Calculations with r2SCAN in VASP 6.6.1 supplied the net spin moment per atom and band gap on the k-point mesh for the 13 crystals that contain nickel listed here. The crystal structures used here had previously been relaxed with PBE+U. Zero stands for any gap under 0.1 eV. Mean atomic masses follow from the chemical formulas and are therefore not computed quantities.

```
crystal,structure,net moment per atom (μB),mean atomic mass (u),gap on the k-point mesh (eV)
FeNiBi2O8,Imm2,0.495,55,0.00
La2NiRuO6,P2_1/c,0.000,53,0.27
NiHgAs2O7,C2/c,0.182,47,1.64
Li2Ta2NiO7,Cmcm,0.000,46,0.87
Rb3NiF6,P-1,0.100,43,0.00
KSrNiO3,Cmce,0.000,39,1.51
ZrNb2NiO8,P2,0.166,39,2.35
Na3NiAgO3,Cc,0.250,35,0.65
V4Ni3O6F6,C2,0.105,31,0.36
Li4Ni3TeO8,R-3m,0.375,29,0.95
VNi2P2O9,I4cm,0.214,27,1.80
Li5Ti2Ni5O12,C2,0.042,26,0.56
Li4TiNi3O8,C2/m,0.250,24,0.00
```

Knowing the net spin moment per atom of one of these crystals says little about its mean atomic mass.